We calculated density of states near the Fermi level and formation energy for 11 crystals of space group I4/mmm. The method was r2SCAN. The program was VASP. The results are listed below. Unlike the other columns, the mean atomic mass needs no calculation. It is fixed by the formula.

| crystal | mean atomic mass (u) | DOS within 0.2 eV of the Fermi level (states/eV per atom) | formation energy (eV/atom) |
|---|---|---|---|
| Ag5Hg4 | 149.08 | 0.28 | 0.046 |
| Au8Pt | 196.76 | 0.28 | 0.003 |
| HfZn3 | 93.66 | 0.30 | -0.170 |
| Ag3Sn4 | 114.06 | 0.38 | 0.149 |
| HfCd3 | 128.93 | 0.39 | 0.045 |
| In4Cu | 104.57 | 0.42 | 0.054 |
| NaSn2 | 86.80 | 0.43 | -0.080 |
| Si2Sn | 58.29 | 0.45 | 0.571 |
| Mn4Al3 | 42.96 | 0.78 | 0.016 |
| Ti3Ru4 | 78.27 | 1.02 | -0.296 |
| AlPd8 | 97.59 | 1.03 | -0.314 |

The mean atomic masses mostly run against the densities of states near the Fermi level. A crystal with a higher density of states near the Fermi level usually has a lower mean atomic mass. Compare AlPd8 with Si2Sn. The density of states near the Fermi level of AlPd8, 1.03 states/eV per atom, is higher than the 0.45 states/eV per atom of Si2Sn. The mean atomic mass of AlPd8, 97.59 u, is higher than the 58.29 u of Si2Sn. This goes against the tendency. The tendency also fails for HfCd3 and HfZn3. HfCd3 has the higher density of states near the Fermi level of the two, with 0.39 states/eV per atom compared to 0.30 states/eV per atom. Its mean atomic mass of 128.93 u is nevertheless higher than the 93.66 u of HfZn3.